Exercise: band gap, effective electron mass and density for a set of crystals that contain titanium

The band gap, effective electron mass and density of 9 crystals that contain titanium appear in the table that follows. They come from calculations with PBEsol, carried out in GPAW.

<table>
<tr><th>crystal</th><th>structure</th><th>band gap (eV)</th><th>electron mass (mₑ)</th><th>density (g/cm³)</th></tr>
<tr><td>TiPdGe</td><td>half-Heusler</td><td>0.699</td><td>1.113</td><td>7.39</td></tr>
<tr><td>BaTi2PbO6</td><td>Amm2</td><td>2.242</td><td>0.755</td><td>7.08</td></tr>
<tr><td>Sr2TiSnO6</td><td>I4/m</td><td>3.084</td><td>0.633</td><td>5.82</td></tr>
<tr><td>SrTi2SnO6</td><td>Fm-3m</td><td>1.432</td><td>0.599</td><td>5.57</td></tr>
<tr><td>Cs2TiCu2Se4</td><td>P4_2/mcm</td><td>1.310</td><td>0.775</td><td>5.29</td></tr>
<tr><td>HfTi3O8</td><td>C222</td><td>2.263</td><td>0.657</td><td>5.17</td></tr>
<tr><td>MgTiBi2S6</td><td>R3</td><td>0.793</td><td>1.062</td><td>5.12</td></tr>
<tr><td>TiSn3S8</td><td>R-3m</td><td>0.448</td><td>0.573</td><td>4.12</td></tr>
<tr><td>TiO2</td><td>P6_422</td><td>3.414</td><td>1.156</td><td>2.24</td></tr>
</table>

Looking down the effective electron mass column, the values run from 0.573 mₑ for TiSn3S8 up to 1.156 mₑ for TiO2. Knowing the band gap of a crystal in this table tells us little about its effective electron mass. The 3 crystals that contain tin have a mean effective electron mass of 0.602 mₑ, while the others average 0.920 mₑ. It is usual for band gaps from PBEsol to fall below the measured values. Calculations of this sort leave open whether all of these crystals can be made. Some of them exist only on paper.